The table lists 13 films with (010) faces with their electron affinity, surface energy and band gap, all calculated with r2SCAN in GPAW.

```json
[
  {"crystal": "BiSeI(010)", "crystal structure": "Pnma", "film": "8.5 Å", "electron affinity (eV)": 3.91, "surface energy (J/m²)": 0.2, "band gap (eV)": 2.2},
  {"crystal": "BaSnS2(010)", "crystal structure": "P2_1/c", "film": "12.5 Å", "electron affinity (eV)": 1.72, "surface energy (J/m²)": 0.2, "band gap (eV)": 2.3},
  {"crystal": "Cd4TeSeS2(010)", "crystal structure": "Cm", "film": "10.7 Å", "electron affinity (eV)": 4.10, "surface energy (J/m²)": 0.3, "band gap (eV)": 1.8},
  {"crystal": "ZnHg2Te3(010)", "crystal structure": "Imm2", "film": "20.0 Å", "electron affinity (eV)": 4.44, "surface energy (J/m²)": 0.2, "band gap (eV)": 0.7},
  {"crystal": "BiSI(010)", "crystal structure": "Pnma", "film": "6.3 Å", "electron affinity (eV)": 4.03, "surface energy (J/m²)": 0.4, "band gap (eV)": 1.8},
  {"crystal": "Sr3P4(010)", "crystal structure": "Fdd2", "film": "8.6 Å", "electron affinity (eV)": 2.00, "surface energy (J/m²)": 0.6, "band gap (eV)": 1.3},
  {"crystal": "PbF2(010)", "crystal structure": "Pnma", "film": "3.9 Å", "electron affinity (eV)": 1.87, "surface energy (J/m²)": 0.2, "band gap (eV)": 5.2},
  {"crystal": "Ga2InSb3(010)", "crystal structure": "Imm2", "film": "13.5 Å", "electron affinity (eV)": 3.96, "surface energy (J/m²)": 0.5, "band gap (eV)": 0.8},
  {"crystal": "Y2O3(010)", "crystal structure": "Pccn", "film": "18.2 Å", "electron affinity (eV)": 1.53, "surface energy (J/m²)": 0.7, "band gap (eV)": 2.4},
  {"crystal": "HgP4(010)", "crystal structure": "P2_1/c", "film": "10.4 Å", "electron affinity (eV)": 4.41, "surface energy (J/m²)": 0.7, "band gap (eV)": 0.7},
  {"crystal": "LiInSe2(010)", "crystal structure": "Pna2_1", "film": "8.4 Å", "electron affinity (eV)": 3.95, "surface energy (J/m²)": 0.4, "band gap (eV)": 2.3},
  {"crystal": "Al2GaAs3(010)", "crystal structure": "Imm2", "film": "12.2 Å", "electron affinity (eV)": 4.06, "surface energy (J/m²)": 0.9, "band gap (eV)": 1.4},
  {"crystal": "CaH2(010)", "crystal structure": "Pnma", "film": "8.9 Å", "electron affinity (eV)": 0.93, "surface energy (J/m²)": 0.7, "band gap (eV)": 3.8}
]
```

The electron affinity ranges from 0.93 eV for CaH2(010) up to 4.44 eV for ZnHg2Te3(010). On the whole, the band gap falls as the electron affinity rises: where the electron affinity is larger, the band gap tends to be smaller. Cd4TeSeS2(010) and Ga2InSb3(010) go the other way. Although the electron affinity of Cd4TeSeS2(010) is larger (4.10 eV versus 3.96 eV), its band gap of 1.8 eV is larger than the 0.8 eV found for Ga2InSb3(010). A further case is BiSI(010) compared with Sr3P4(010). Although BiSI(010) has the larger electron affinity of the two, at 4.03 eV against 2.00 eV, it shows the larger band gap, 1.8 eV against 1.3 eV.